The table below lists the formation energy, mean nearest-neighbour distance and density of states near the Fermi level of 11 crystals that contain palladium, all calculated with PBE in VASP.

| crystal | formation energy (eV/atom) | mean nearest-neighbour distance (Å) | DOS within 0.2 eV of the Fermi level (states/eV per atom) |
|---|---|---|---|
| NaGa6Pd (P4/mmm) | -0.2536 | 2.66 | 0.33 |
| NiPd2Si6 (P-3m1) | -0.2279 | 2.42 | 0.33 |
| SrPd2As2 (P4/mmm) | -0.7467 | 2.74 | 0.41 |
| PdS (NiAs type) | -0.1702 | 2.55 | 0.52 |
| KInPd (half-Heusler) | 0.0129 | 3.05 | 0.53 |
| Fe2PdPt (P4/mmm) | -0.1471 | 2.69 | 0.66 |
| TiCdPd2 (P4/mmm) | -0.4995 | 2.75 | 0.82 |
| Fe2Co7Pd (P3m1) | 0.0806 | 2.48 | 1.06 |
| Au3Pd2Pt2Rh (P2/m) | 0.0229 | 2.79 | 1.24 |
| NiPd (CsCl type) | 0.0669 | 2.58 | 1.42 |
| NiPd (P3m1) | 0.0577 | 2.57 | 1.64 |

The 3 crystals that contain nickel have a mean density of states near the Fermi level of 1.13 states/eV per atom, while the others average 0.70 states/eV per atom. If you plot the density of states near the Fermi level against the formation energy, most points follow a rising trend, so a higher formation energy usually means a higher density of states near the Fermi level. You can see an exception in PdS and TiCdPd2: PdS has the higher formation energy of the two, -0.1702 eV/atom compared with -0.4995 eV/atom, and still its density of states near the Fermi level (0.52 states/eV per atom) is lower than that of TiCdPd2 (0.82 states/eV per atom).